# Minimum optical phonon frequency, volume per atom and density of crystals that contain arsenic

For 16 crystals that contain arsenic, the minimum optical phonon frequency, volume per atom and density were calculated with MACE 0.3.16 at the MACE-MPA-0 level and are given in the table.

```
crystal	structure	min. optical phonon at Γ (cm⁻¹)	volume per atom (Å³)	density (g/cm³)
As2Te2O	P4/nmm	-245.61	22.8	6.1
LaAl2AsO6	R32	-231.32	10.7	5.6
Sc2Ru2AsP	P-6	-51.64	15.8	7.0
CaAgAs	P6_3/mmc	-46.10	22.7	5.4
Ba8Pb2AsP	Amm2	-35.16	42.2	5.3
In4CdAs4Te	R3m	22.84	31.0	5.3
MgHgGe2As4	I-4	24.17	26.1	5.3
Ge3As4	P31c	27.63	25.3	4.9
Al3In2SbAs4	Cm	40.66	26.6	4.6
Y2Mg3As4	P-43m	48.76	29.5	3.4
In4AsP3	R-3m	54.20	21.7	6.0
SrSn2As2	R-3m	56.05	28.4	5.5
TiOsAs	P31m	61.56	15.3	11.3
TaAg2AsO6	R-3	73.04	11.5	8.2
NiAsP	Pca2_1	114.31	14.9	6.1
NiAsO4	I4_1md	114.48	9.7	5.6
```

There is a tendency for the volume per atom to be smaller in crystals whose density is higher. The trend is broken by Sc2Ru2AsP and NiAsO4. With 7.0 g/cm³, Sc2Ru2AsP has a higher density than NiAsO4 with 5.6 g/cm³, but the volume per atom of Sc2Ru2AsP (15.8 Å³) is larger than that of NiAsO4 (9.7 Å³).

Density is mean atomic mass over volume per atom. For Sc2Ru2AsP the volume per atom is larger than for NiAsO4, but its mean atomic mass, 66.3 u against 32.9 u, is larger by a greater factor, so Sc2Ru2AsP is the denser crystal. Although SrSn2As2 and NiAsO4 are close in density, at 5.5 g/cm³ and 5.6 g/cm³, their volume per atom values of 28.4 Å³ and 9.7 Å³ are clearly different.

Imaginary phonon frequencies appear in the table with a negative sign. Their presence shows that the structure cannot remain stable in this form. Not all of these crystals are necessarily possible to make, and this is not shown by calculations of this kind. Some exist only on paper.